### Crystals that contain chlorine: band gap, volume per atom and density

Here we report the band gap, volume per atom and density for 6 crystals that contain chlorine, all calculated with mBEEF using VASP.

\begin{tabular}{lrrr}
\hline
crystal & band gap (eV) & volume per atom (Å³) & density (g/cm³) \\
\hline
Ba4ClF7 (Pm) & 6.9 & 21.3 & 4.662 \\
Ca4ClF7 (Pm) & 6.8 & 16.1 & 2.829 \\
Na2InH4ClO4 (P4/nmm) & 4.2 & 13.2 & 2.769 \\
Mg4ClF7 (Pm) & 5.4 & 13.6 & 2.698 \\
Na4InBH8Cl2O8 (P-4m2) & 4.4 & 11.6 & 2.533 \\
Na2BH4ClO4 (P4/nmm) & 5.9 & 10.4 & 2.142 \\
\hline
\end{tabular}

Ba4ClF7 has the largest volume per atom in the table, at 21.3 Å³, and Na2BH4ClO4 has the smallest, at 10.4 Å³. The volume per atom and the density tend to rise together: a larger volume per atom usually comes with a higher density. The tendency does not hold for Mg4ClF7 and Na2InH4ClO4. Although Mg4ClF7 has a larger volume per atom (13.6 Å³, against 13.2 Å³ for Na2InH4ClO4), its density of 2.698 g/cm³ is lower than the 2.769 g/cm³ of Na2InH4ClO4. To obtain the density, divide the mean atomic mass (in u) by the volume per atom (in Å³) and multiply by 1.6605. The result is in g/cm³. The mean volume per atom is 11.7 Å³ among the 3 crystals that contain oxygen and 17.0 Å³ among the others.